Gathered in the table are 6 films that contain zinc, together with their ionisation energy, band gap and electron affinity as calculated with SIESTA 5.4.2 using LDA. All crystals were first relaxed at the r2SCAN level, and these structures were then used throughout.

| crystal | crystal structure | film | ionisation energy (eV) | band gap (eV) | electron affinity (eV) |
|---|---|---|---|---|---|
| InGaZnO4(11-20) | R3m | 8.2 Å | 6.37 | 1.456 | 4.92 |
| MgZn4S5(100) | Imm2 | 7.6 Å | 6.34 | 2.819 | 3.52 |
| ZnSiN2(100) | Pna2_1 | 13.1 Å | 5.60 | 2.189 | 3.41 |
| ZnCdTe2(11-20) | P3m1 | 8.8 Å | 5.60 | 1.831 | 3.77 |
| Zn2HgTe3(11-20) | P3m1 | 4.4 Å | 5.56 | 2.149 | 3.41 |
| Sr4MgZnN4(100) | Cmmm | 10.8 Å | 2.72 | 0.196 | 2.53 |

Taken together, the entries show the electron affinity growing with the ionisation energy in most cases, so that a higher ionisation energy mostly goes with a larger electron affinity. One departure from the trend concerns MgZn4S5(100) and ZnCdTe2(11-20). Although the ionisation energy of MgZn4S5(100) is higher, at 6.34 eV compared with 5.60 eV, its electron affinity is smaller, 3.52 eV against 3.77 eV. Although the ionisation energies of InGaZnO4(11-20) (6.37 eV) and MgZn4S5(100) (6.34 eV) are almost equal, their electron affinities differ markedly, at 4.92 eV and 3.52 eV.